## Crystals of space group Cmc2_1: maximum atomic spin moment, formation energy and volume per atom

Below are the calculated maximum atomic spin moment, formation energy and volume per atom of 19 crystals of space group Cmc2_1. The calculations used PBE+U as implemented in VASP. The mean atomic mass is not a result of the calculations, but follows directly from the chemical formula.

\begin{tabular}{lrrrr}
\hline
crystal & max. spin moment of an atom (μB) & formation energy (eV/atom) & volume per atom (Å³) & mean atomic mass (u) \\
\hline
Ni2Bi3O7 & 1.8 & -1.39 & 13.73 & 71.4 \\
Ni2Sb3O7 & 1.8 & -1.43 & 13.41 & 49.6 \\
NiHg2OF4 & 1.8 & -1.56 & 17.38 & 69.0 \\
KCo4SbO7 & 2.6 & -1.59 & 12.90 & 39.1 \\
Ni2SiO5 & 1.5 & -1.67 & 11.71 & 28.2 \\
Cr2Pb3O7 & 2.9 & -1.76 & 14.41 & 69.8 \\
Mn2In3CoO9 & 3.8 & -1.86 & 11.89 & 43.8 \\
NaMn4SbO7 & 4.5 & -1.95 & 13.93 & 36.7 \\
Li2V3FeO8 & 4.3 & -2.35 & 10.39 & 25.0 \\
ScVCd2O6 & 0.0 & -2.37 & 13.66 & 41.7 \\
Nb2FePbO7 & 3.7 & -2.46 & 15.03 & 51.0 \\
Sr2LaNiO5 & 2.1 & -2.70 & 16.76 & 50.3 \\
MgNb2Cr2O9 & 3.0 & -2.71 & 12.28 & 32.7 \\
SrTa2V2O9 & 1.9 & -3.04 & 13.70 & 49.7 \\
Mg2NiOF4 & 1.8 & -3.06 & 12.29 & 24.9 \\
La3FeO6 & 4.2 & -3.37 & 16.10 & 56.9 \\
Sc3MnO6 & 3.8 & -3.38 & 11.35 & 28.6 \\
Y3FeO6 & 4.2 & -3.44 & 13.58 & 41.9 \\
Lu3CrO6 & 2.9 & -3.58 & 12.47 & 67.3 \\
\hline
\end{tabular}

As a rule, though not without exceptions, the mean atomic mass is higher for crystals whose volume per atom is larger. The comparison of NaMn4SbO7 with Lu3CrO6 runs against the tendency: the volume per atom of NaMn4SbO7 is larger (13.93 Å³ against 12.47 Å³), whereas its mean atomic mass is lower (36.7 u against 67.3 u). Here, too, the tendency does not hold. For Sr2LaNiO5, the volume per atom is larger than for Ni2Bi3O7 (16.76 Å³ and 13.73 Å³), whereas the mean atomic mass is lower (50.3 u and 71.4 u).